The elastic constant C11, mean nearest-neighbour distance, formation energy and elastic constant C33 of 14 crystals of three elements were calculated with SevenNet-0 in SevenNet and are gathered in the table that follows.

| crystal | structure | C11 (GPa) | mean nearest-neighbour distance (Å) | formation energy (eV/atom) | C33 (GPa) |
|---|---|---|---|---|---|
| NaPt3C | P6/mmm | 233.98 | 2.3102 | 0.041 | 386.5 |
| In3Sb2P | I4/mmm | 74.58 | 2.8166 | 0.020 | 23.1 |
| Co4NiGe | P-6m2 | 289.95 | 2.3289 | -0.013 | 410.7 |
| MnFe3Co2 | P-3m1 | 241.41 | 2.3768 | -0.053 | 301.6 |
| ZnNiTe2 | P-3m1 | 79.95 | 2.6762 | -0.188 | 82.6 |
| Zr2TiC | P6_3/mmc | 179.99 | 2.4922 | -0.378 | 129.8 |
| CrMoN2 | R-3m | 272.41 | 2.0751 | -0.442 | 225.0 |
| GaInS3 | R3c | 64.56 | 2.3532 | -0.484 | 22.3 |
| Zr6Ga2Pt | P-62m | 122.20 | 2.8326 | -0.547 | 110.6 |
| LiI3O8 | P-4 | 29.16 | 1.8836 | -0.642 | 31.8 |
| Sr4BiSb | I4mm | 28.91 | 3.3732 | -0.838 | 54.4 |
| Ta2NbN3 | P3 | 344.83 | 2.1042 | -0.956 | 558.7 |
| HfGeO4 | P-42_1m | 255.60 | 1.9495 | -2.548 | 426.1 |
| LaYO3 | P3m1 | 194.41 | 2.3437 | -3.471 | 146.0 |

As a rule, though with exceptions, a crystal whose elastic constant C11 is higher also has a higher elastic constant C33. Among the crystals that break the pattern are In3Sb2P and Sr4BiSb, where a higher elastic constant C11 for In3Sb2P (74.58 GPa against 28.91 GPa) goes with a lower elastic constant C33 (23.1 GPa against 54.4 GPa). The elastic constant C33 ranges from 22.3 GPa for GaInS3 to 558.7 GPa for Ta2NbN3.